I calculated the distance to the site's neighbours, change in volume per atom and substitution energy of 6 indium-doped crystals that contain silver with PET-OMAD-S in UPET. The results are in the table.

```
crystal,crystal structure,defect,mean distance to neighbours (Å),change in volume (%),substitution energy (eV)
Li4Ag2PbBi,R3m,"In-doped, cell of 32 atoms",2.932,2.255,0.877
BeAg2SiS4,I-4,"In-doped, cell of 40 atoms",2.435,2.130,0.971
Ti2Ag,I4/mmm,"In-doped, cell of 27 atoms",2.918,1.012,-0.376
ZrAg,P4/nmm,"In-doped, cell of 32 atoms",3.127,0.857,0.025
AgW4,I4/mmm,"In-doped, cell of 25 atoms",2.988,0.840,-0.660
CuAg5Sn2,Pm,"In-doped, cell of 32 atoms",2.905,-0.303,-0.070
```

The substitution energy ranges from -0.660 eV for In-doped AgW4 to 0.971 eV for In-doped BeAg2SiS4. In most cases, the crystal with the larger change in volume per atom also has the higher substitution energy. In-doped Li4Ag2PbBi and In-doped BeAg2SiS4 go against this. The change in volume per atom of In-doped Li4Ag2PbBi is larger (2.255 % against 2.130 %), but its substitution energy is lower (0.877 eV against 0.971 eV).